Calculated electron affinity, band gap and ionisation energy across sheets that contain bromine

We computed electron affinity, band gap and ionisation energy with r2SCAN in VASP 6.6.1 for 10 sheets that contain bromine, and the table gives the results. For the structures, we relied on a prior relaxation with PBE.

| crystal | electron affinity (eV) | band gap (eV) | ionisation energy (eV) |
|---|---|---|---|
| BrO3 | 7.2 | 1.29 | 8.53 |
| Mg2Br3Cl | 2.1 | 5.71 | 7.78 |
| Hg2Br3Cl | 4.3 | 3.30 | 7.65 |
| HgSnBr6 | 5.2 | 2.25 | 7.43 |
| PbBr2 | 4.2 | 3.17 | 7.35 |
| ZrBrN | 4.6 | 2.21 | 6.78 |
| TiBrN | 5.7 | 0.91 | 6.64 |
| CrSBr | 5.6 | 1.02 | 6.59 |
| SnBrN | 4.9 | 1.71 | 6.58 |
| HfBrN | 3.9 | 2.53 | 6.46 |

At one end of the band gap range we find Mg2Br3Cl with 5.71 eV, and at the other end TiBrN with 0.91 eV. There is a clear tendency in the table for a larger band gap to come with a smaller electron affinity. The tendency does not hold for Hg2Br3Cl and HfBrN. The band gap is 3.30 eV for Hg2Br3Cl and 2.53 eV for HfBrN, while the electron affinity is 4.3 eV and 3.9 eV respectively, so the electron affinity of Hg2Br3Cl is larger.